**Calculated effective hole mass and band gap of crystals of four elements**

For 9 crystals of four elements, the table gives the effective hole mass and band gap as calculated with rSCAN in VASP. All structures come from a prior relaxation with r2SCAN. Keep in mind that the calculations do not tell us which of these crystals can be made. Some of them exist only on paper.

```
crystal             hole mass (mₑ)  band gap (eV)
Zr2SiGeO8 (I-4)              1.558          4.646
ZrTiPb2O6 (P4/mmm)           0.471          2.663
In2CdSe2S2 (C2)              0.404          1.623
ZnCd5SeS5 (P31m)             0.406          1.540
La2CdNiO6 (R-3)              1.820          1.484
Si2SnPbO8 (Pm)               2.090          1.272
YScBN3 (Imm2)                1.200          1.089
Mg5Hg3SeS7 (P3m1)            0.465          0.946
AlGa2Ag3Se6 (C2)             0.242          0.587
```

Of all crystals in the table, Zr2SiGeO8 has the largest band gap (4.646 eV) and AlGa2Ag3Se6 the smallest (0.587 eV). We find no clear link between effective hole mass and band gap in these data.